The following table gives the elastic constant C13, Young's modulus, elastic constant C11 and elastic constant C12 for 19 crystals that contain germanium. These values come from PET-OMat-S calculations carried out in UPET 0.3.1.

```
crystal      structure  C13 (GPa)  Young's modulus (GPa)  C11 (GPa)  C12 (GPa)
ZnAu2GeTe4         I-4       37.0                  46.60      60.44       37.7
GeSe               R3m       25.1                  53.49      80.72       22.4
Ge7Sn3             R3m       26.0                  67.82      83.42       27.3
CdCuGe2P4          I-4       57.2                  80.02      98.35       62.5
NiGeTeS            R3m       54.8                  76.14     109.76       44.2
Ge3C               R3m       53.2                 117.70     131.47       44.2
Si2Ge5C3           R3m       81.4                 111.36     139.36       66.0
Si7Ge5            P3m1       26.8                 125.86     145.41       40.5
NiPdSiGe          P4mm      115.4                 118.40     153.18      134.3
NiPdSiGe          Pmm2      104.2                 134.02     157.01      131.1
PtGeO2            R-3m      116.7                 116.62     160.77      101.2
Fe6Si2GeSn3      P-6m2       58.1                 156.27     201.43       80.7
Ni2Pt2SiGe        P4mm      148.6                 137.53     237.38      174.8
Hf3Co3SiGe2      P-62m      134.1                 209.67     244.86      113.4
YV3Mn3Ge6         P6mm       70.1                 236.51     253.24       61.5
MoGe2C3         P6_3mc       89.2                 219.78     300.29      119.0
Ni3Mo3SiGe2        P-6      171.3                 230.71     305.42      131.0
Ru4Si3Ge            R3      110.3                 217.18     321.86      133.4
GeSn2N4            R3m       68.6                 264.86     328.17       96.9
```

- The elastic constant C13 spans from 25.1 GPa for GeSe to 171.3 GPa for Ni3Mo3SiGe2.
- Crystals with a higher elastic constant C12 tend to have a higher elastic constant C13 as well.
- The trend does not hold for NiPdSiGe (P4mm) and Ni3Mo3SiGe2. Although the elastic constant C12 of NiPdSiGe (P4mm) is higher (134.3 GPa compared with 131.0 GPa), its elastic constant C13 is lower, at 115.4 GPa against 171.3 GPa.